## Crystals that contain scandium: longitudinal speed of sound and mean nearest-neighbour distance

The longitudinal speed of sound and mean nearest-neighbour distance below are computed values. We got them with SevenNet-l3i5 in SevenNet, for 10 crystals that contain scandium.

```
crystal              longitudinal speed of sound (km/s)  mean nearest-neighbour distance (Å)
Sc3In2N5 (I4/mmm)                                  7.51                               2.2635
Sc2TaNbRu4 (P4/mmm)                                5.19                               2.7578
ScAlIn2O6 (R-3)                                    6.69                               1.9979
ScIn3 (Cu3Au type)                                 3.32                               3.2077
ScAlGaN3 (Imm2)                                    8.27                               2.0762
ScAlInN3 (C2/m)                                    7.14                               2.0747
ScFeCo (Imma)                                      4.80                               2.5394
YSc2In2N5 (Cmmm)                                   6.88                               2.2954
YScGaInN4 (P2/m)                                   6.67                               2.2967
Sc4AlGaN6 (Cm)                                     7.51                               1.9882
```

The mean nearest-neighbour distance and the longitudinal speed of sound mostly pull in opposite directions. The crystals with the larger mean nearest-neighbour distance tend to have the lower longitudinal speed of sound. But look at Sc3In2N5 and ScAlIn2O6. Sc3In2N5 has the larger mean nearest-neighbour distance, 2.2635 Å against 1.9979 Å. Yet its longitudinal speed of sound is higher: 7.51 km/s against 6.69 km/s. The mean nearest-neighbour distance runs from 1.9882 Å for Sc4AlGaN6 up to 3.2077 Å for ScIn3.